**Calculated volume per atom and density of states near the Fermi level of crystals of three elements**

The table below gives volume per atom and density of states near the Fermi level for 12 crystals of three elements, calculated with PBEsol using VASP.

\begin{tabular}{lrr}
\hline
crystal & volume per atom (Å³) & DOS within 0.2 eV of the Fermi level (states/eV per atom) \\
\hline
HfRuN2 (P-3m1) & 10.768 & 0.40 \\
V4P2O (P-6m2) & 12.699 & 1.17 \\
NiPdSi2 (Pmmn) & 12.718 & 0.27 \\
V6GaSi (Pm-3) & 12.874 & 1.62 \\
HfNiSi2 (P4/mmm) & 13.876 & 0.46 \\
NiIrGe2 (P2\_1/m) & 14.483 & 0.28 \\
ZrZnIr2 (Heusler) & 15.412 & 0.12 \\
NdRu3Si2 (P6/mmm) & 16.101 & 0.93 \\
LuNbMo4 (F-43m) & 17.576 & 0.52 \\
InCd2Ag (F-43m) & 20.797 & 0.37 \\
PtTeSe (P3m1) & 21.815 & 0.34 \\
In4Sb3As (Cmmm) & 25.018 & 0.52 \\
\hline
\end{tabular}

V6GaSi has the highest density of states near the Fermi level in the table, at 1.62 states/eV per atom. The lowest density of states near the Fermi level belongs to ZrZnIr2, at 0.12 states/eV per atom. We see no clear connection between the density of states near the Fermi level and the volume per atom of these crystals.